The following table contains calculated mean nearest-neighbour distance, formation energy and band gap for 18 crystals of space group Cm that contain oxygen. The calculations were done with PBE in VASP. I derived the mean atomic mass from the chemical formula, not from the calculations.

\begin{tabular}{lrrrr}
\hline
crystal & mean nearest-neighbour distance (Å) & formation energy (eV/atom) & mean atomic mass (u) & band gap (eV) \\
\hline
Tl6SbAsO6 & 2.19 & -0.8476 & 108.50 & 1.3 \\
Lu4S3O3 & 2.25 & -2.6804 & 84.41 & 1.9 \\
ScBiO3 & 2.12 & -2.2868 & 60.39 & 2.4 \\
LuGa2InO6 & 1.96 & -2.1488 & 52.52 & 1.9 \\
Ga2Cd3SnO8 & 2.05 & -1.4239 & 51.67 & 0.4 \\
In2Cd3SiO8 & 2.02 & -1.5095 & 51.64 & 0.4 \\
ZnCdCu4O6 & 1.97 & -0.6249 & 44.00 & 0.0 \\
LaAlO3 & 1.90 & -3.0990 & 42.78 & 3.0 \\
Na2TaNbO6 & 2.05 & -2.5924 & 41.58 & 2.2 \\
Zn5CoO6 & 2.00 & -1.2987 & 40.15 & 0.0 \\
Mg3ZnCd2O6 & 2.03 & -1.8879 & 38.26 & 1.2 \\
MgZn2GeO4 & 1.96 & -1.5872 & 36.46 & 1.8 \\
MgZn2CuO4 & 1.98 & -1.4546 & 35.33 & 0.0 \\
Zn6Al3GaO12 & 1.95 & -1.9435 & 33.41 & 1.4 \\
Mg2CuGeO4 & 2.03 & -1.6708 & 31.10 & 0.0 \\
Mg2Zn2SiGeO8 & 1.83 & -2.1001 & 29.15 & 2.6 \\
NaAgN2O4 & 1.53 & -0.5286 & 27.86 & 1.8 \\
ZrSi3O8 & 1.74 & -2.6138 & 25.29 & 4.2 \\
\hline
\end{tabular}

Crystals with a higher formation energy tend to have a smaller band gap, although the trend is not without exceptions. For NaAgN2O4 and Mg2CuGeO4, the trend is reversed: NaAgN2O4 has the higher formation energy of the two (-0.5286 eV/atom and -1.6708 eV/atom), but the band gap of NaAgN2O4 (1.8 eV) is larger than that of Mg2CuGeO4 (0.0 eV). Although their formation energies are almost equal, at -2.5924 eV/atom for Na2TaNbO6 and -2.6138 eV/atom for ZrSi3O8, the band gap differs clearly: 2.2 eV against 4.2 eV.